This table holds calculated Debye temperature and elastic constant C11 for 11 crystals that contain oxygen. The calculations used MACE-MPA-0 and were run in MACE 0.3.16.

| crystal | elastic Debye temperature (K) | C11 (GPa) |
|---|---|---|
| SnPbBi2O6 (R-3) | 249 | 128.37 |
| AlGa3Au4O8 (P-3m1) | 340 | 202.36 |
| Y4P2O3 (P-6m2) | 355 | 162.94 |
| SrEu3O4 (Pm-3m) | 363 | 170.18 |
| Li8IrO6 (P6_3cm) | 433 | 114.55 |
| Ba2ScTaO6 (P4/mmm) | 494 | 290.35 |
| SrTi2PbO6 (Fm-3m) | 552 | 293.50 |
| MgAlInO4 (R3m) | 553 | 236.14 |
| BaSrGe2O6 (P4/mmm) | 591 | 258.08 |
| LiTiO2 (R-3m) | 600 | 215.78 |
| Al2CO (P-4m2) | 819 | 346.10 |

The elastic constant C11 and the Debye temperature tend to move together in this set: crystals with a higher elastic constant C11 usually have a higher Debye temperature. An exception to this is AlGa3Au4O8. Its elastic constant C11 (202.36 GPa) is higher than that of Li8IrO6 (114.55 GPa), yet its Debye temperature (340 K) is lower than the 433 K of Li8IrO6. At the top of the elastic constant C11 range is Al2CO with 346.10 GPa, and at the bottom is Li8IrO6 with 114.55 GPa.